Below are calculated values of the density, formation energy and Fermi velocity for 7 crystals that contain scandium. The method is TM, and the program is VASP 6.6.1.

| crystal | structure | density (g/cm³) | formation energy (eV/atom) | mean Fermi velocity (×10⁵ m/s) |
|---|---|---|---|---|
| ScAl2 | P6/mmm | 3.05 | −0.460 | 5.5 |
| ScGa2 | P6/mmm | 5.97 | −0.648 | 5.9 |
| ScB2 | P6/mmm | 3.71 | −0.884 | 6.2 |
| Sc2AsTe | R-3m | 5.41 | −1.382 | 4.9 |
| Sc2AsSe | R-3m | 5.02 | −1.614 | 5.8 |
| Sc2AsS | R-3m | 4.33 | −1.743 | 6.3 |
| Sc2AsO | R-3m | 4.89 | −2.036 | 4.4 |

Knowing the Fermi velocity of a crystal here says little about its density. Of all crystals in the table, Sc2AsS has the highest Fermi velocity, at 6.3 ×10⁵ m/s. The lowest Fermi velocity belongs to Sc2AsO, at 4.4 ×10⁵ m/s.